The Poisson's ratio, lattice parameter a and Young's modulus of 8 crystals of space group Pa-3 were calculated with r2SCAN, using the unnamed plane-wave code, and are collected in the table.

```
crystal  Poisson's ratio  a (Å)  Young's modulus (GPa)
GeO2              0.2472   4.69                 426.45
IrO2              0.2930   4.88                 405.70
HfO2              0.3082   5.16                 294.59
RuS2              0.2094   5.63                 319.56
NiAs2             0.2532   5.75                 187.39
PtSe2             0.3556   6.19                 106.95
PdSe2             0.4208   6.24                  43.59
PdTe2             0.3532   6.67                  66.63
```

The Young's modulus ranges from 43.59 GPa for PdSe2 to 426.45 GPa for GeO2. For the majority of entries, a higher Young's modulus is accompanied by a smaller lattice parameter a. The tendency does not hold for RuS2 relative to HfO2: with 319.56 GPa against 294.59 GPa, RuS2 has the higher Young's modulus, but its lattice parameter a of 5.63 Å is larger than that of HfO2, 5.16 Å. The 3 crystals that contain oxygen have a mean Young's modulus of 375.58 GPa, the others one of 144.82 GPa.